The table lists the distance to the site's neighbours, maximum gap near the Fermi level and substitution energy of 15 fluorine-doped crystals, calculated with r2SCAN in VASP.

| crystal | crystal structure | defect | mean distance to neighbours (Å) | max. gap near the Fermi level (eV) | substitution energy (eV) |
|---|---|---|---|---|---|
| SiO2 | P4_2/mnm | F-doped, cell of 24 atoms | 1.9809 | 4.971 | 5.2 |
| Al2SiO5 | Pnma | F-doped, cell of 32 atoms | 1.7592 | 5.443 | 4.3 |
| Mg7ZnO8 | P2/m | F-doped, cell of 32 atoms | 2.2165 | 4.058 | 2.8 |
| SiGeO4 | Cmmm | F-doped, cell of 24 atoms | 2.0041 | 2.928 | 2.8 |
| YClO | P4/nmm | F-doped, cell of 24 atoms | 2.3818 | 5.095 | 2.2 |
| LiGaO2 | R-3m | F-doped, cell of 28 atoms | 2.1739 | 4.181 | 2.1 |
| Mg5ZnO6 | C2/m | F-doped, cell of 24 atoms | 2.2276 | 3.421 | 2.1 |
| LiNbO2 | P6_3/mmc | F-doped, cell of 32 atoms | 2.2116 | 0.487 | 1.9 |
| AlInO3 | P6_3/mmc | F-doped, cell of 30 atoms | 1.9469 | 2.648 | 1.2 |
| ScZnGaO4 | R3m | F-doped, cell of 28 atoms | 2.2729 | 2.588 | 0.9 |
| TaNO | P2_1/c | F-doped, cell of 24 atoms | 2.1871 | 2.237 | 0.7 |
| GeSn3O8 | Immm | F-doped, cell of 24 atoms | 2.2033 | 1.184 | 0.4 |
| LiNO3 | R-3c | F-doped, cell of 30 atoms | 1.8379 | 1.803 | −0.1 |
| BiSbO4 | Cmmm | F-doped, cell of 24 atoms | 1.9830 | 1.087 | −0.3 |
| ZnCdO2 | P3m1 | F-doped, cell of 32 atoms | 2.2123 | 0.206 | −0.9 |

Substitution energy and maximum gap near the Fermi level broadly go together in this set, with a higher substitution energy usually matched by a larger maximum gap near the Fermi level. F-doped SiGeO4 and F-doped LiGaO2 run against this tendency. The substitution energy of F-doped SiGeO4 is higher (2.8 eV against 2.1 eV), yet its maximum gap near the Fermi level is smaller (2.928 eV against 4.181 eV). Among the crystals listed, F-doped SiO2 has the highest substitution energy (5.2 eV) and F-doped ZnCdO2 the lowest (−0.9 eV).

The defect energies refer to neutral defects and to atoms exchanged with the pure elements.